## Distance to the site's neighbours, substitution energy and change in volume per atom across germanium-doped crystals

Below are distance to the site's neighbours, substitution energy and change in volume per atom of 7 germanium-doped crystals. The values come from PBEsol calculations run in VASP.

| crystal | crystal structure | defect | mean distance to neighbours (Å) | substitution energy (eV) | change in volume (%) |
|---|---|---|---|---|---|
| AlCuO2 | R-3m | Ge-doped, +0.8% biaxial strain in the (0001) plane, cell of 28 atoms | 1.946 | 5.50 | 1.62 |
| SnP | rock salt | Ge-doped, cell of 32 atoms | 2.794 | 0.42 | 0.51 |
| AlGaInN3 | P3m1 | Ge-doped, cell of 24 atoms | 1.955 | 3.21 | 1.50 |
| Ga3InO6 | R3 | Ge-doped, cell of 40 atoms | 1.967 | 1.87 | 1.12 |
| AlGaAg2Te4 | I-4 | Ge-doped, cell of 32 atoms | 2.736 | 1.49 | 0.86 |
| GaIn2Te2Se | P3m1 | Ge-doped, cell of 24 atoms | 2.895 | 0.34 | 0.13 |
| V6GaSi | Pm-3 | Ge-doped, cell of 32 atoms | 2.627 | -0.75 | -0.14 |

Substitution energy and distance to the site's neighbours tend to move in opposite directions: where substitution energy is higher, distance to the site's neighbours is usually smaller. Compare Ge-doped SnP and Ge-doped V6GaSi: substitution energy is 0.42 eV and -0.75 eV, distance to the site's neighbours is 2.794 Å and 2.627 Å. So Ge-doped SnP has the higher substitution energy but the larger distance to the site's neighbours. At the top of the distance to the site's neighbours range is Ge-doped GaIn2Te2Se with 2.895 Å. At the bottom is Ge-doped AlCuO2 with 1.946 Å. The defect energies are for neutral defects, with atoms exchanged with the pure elements.